The table lists the density and volume per atom of 17 crystals of four elements, calculated with PBE in VASP 6.6.1. The mean atomic mass column derives from the formula of each crystal, not from the calculations.

```
crystal        structure  density (g/cm³)  volume per atom (Å³)  mean atomic mass (u)
Li2NbCo3O8        P6_3mc              5.1                  9.60                  29.4
Al3B2AsN6           P3m1              3.8                  9.63                  21.8
AlFeBi2O6         P4/mmm              8.9                 11.17                  59.7
Cd2Co3Ni3C2         P4mm              8.8                 11.39                  60.2
Ta3Cr3W2N4          P4mm             13.6                 11.46                  93.5
Mn3Cd2Ni3C2         P4mm              8.2                 11.97                  59.0
ScPb2SbO6           Imm2              8.0                 14.02                  67.7
Ba2CaIrO6          Fm-3m              6.6                 15.17                  60.3
HfNb2WSi4             Pm              8.8                 15.66                  82.6
EuFe2AsP            I4mm              7.6                 16.11                  73.9
ScTl4AgH8           Cmmm              6.7                 17.37                  69.9
InCd2Ag4Pd          R-3m              9.6                 18.90                 109.7
Zn3Hg3Sn2S8         P3m1              5.2                 25.72                  80.7
Sr2TiNbSe6        P4/mmm              5.0                 26.11                  79.0
VAu3Se3S             R3m              6.9                 27.26                 113.9
Ba3Mg2Hf3Sb10       Amm2              7.2                 28.32                 123.0
Cs3BiSbI9           P3m1              4.4                 50.33                 133.7
```

Where the mean atomic mass is higher, the volume per atom is mostly larger too. The tendency does not hold between Ta3Cr3W2N4 and ScTl4AgH8: the mean atomic mass is 93.5 u for Ta3Cr3W2N4 and 69.9 u for ScTl4AgH8, but the volume per atom is 11.46 Å³ for Ta3Cr3W2N4 and 17.37 Å³ for ScTl4AgH8, so Ta3Cr3W2N4 has the smaller volume per atom. Li2NbCo3O8 marks the lower end of the volume per atom values with 9.60 Å³, and Cs3BiSbI9 the upper end with 50.33 Å³. Averaged over the 3 crystals that contain antimony, the volume per atom is 30.89 Å³, compared with 16.25 Å³ for the rest. Whether each of these crystals can actually be made lies outside what such calculations show, and some exist only on paper.